Results for crystals that contain nitrogen: mean nearest-neighbour distance, Debye temperature and Fermi velocity

Each row below is one of 8 crystals that contain nitrogen, with its mean nearest-neighbour distance, Debye temperature and Fermi velocity as calculated by GPAW using LDA.

```
crystal          mean nearest-neighbour distance (Å)  elastic Debye temperature (K)  mean Fermi velocity (×10⁵ m/s)
HfN (rock salt)                                2.234                            522                           11.12
ZrHfN2 (P4/mmm)                                2.243                            590                           10.34
ZrTaCN (P4/mmm)                                2.225                            634                            8.95
HfTiN2 (P4/mmm)                                2.172                            654                            7.80
TiTaCN (P4/mmm)                                2.142                            708                            7.80
TiN (rock salt)                                2.089                            969                            7.41
MoN (NiAs type)                                2.141                            589                            7.21
CrN (rock salt)                                1.996                            705                            3.44
```

If you sort by Fermi velocity, HfN comes out on top with 11.12 ×10⁵ m/s, while CrN sits at the bottom with 3.44 ×10⁵ m/s. On the whole, mean nearest-neighbour distance and Fermi velocity rise together here: a larger mean nearest-neighbour distance usually comes with a higher Fermi velocity.

One exception is ZrHfN2. Its mean nearest-neighbour distance is larger than that of HfN (2.243 Å against 2.234 Å), yet its Fermi velocity is lower (10.34 ×10⁵ m/s against 11.12 ×10⁵ m/s). The 3 crystals that contain hafnium have a mean Fermi velocity of 9.75 ×10⁵ m/s. The others average 6.96 ×10⁵ m/s.